**Crystals of space group P2/c that contain oxygen and their formation energy and lattice parameter a**

This page gathers formation energy and lattice parameter a for 7 crystals of space group P2/c that contain oxygen. None of these numbers are measured. They come from HSE06 calculations run in VASP.

```
crystal    formation energy (eV/atom)  a (Å)
TaVBi2O8                      −2.0727   6.17
VGaO4                         −2.1587   4.44
GaInAg2O4                     −1.1979   6.50
VInO4                         −2.0689   4.73
TaInO4                        −2.4822   4.84
Hf2SiGeO8                     −3.0656   5.57
NbInO4                        −2.3902   4.85
```

In this table there is no clear relation between formation energy and lattice parameter a. In the series VInO4 4.73 Å, NbInO4 4.85 Å, TaInO4 4.84 Å, only one element changes, moving down a group, but the lattice parameter a neither rises nor falls throughout.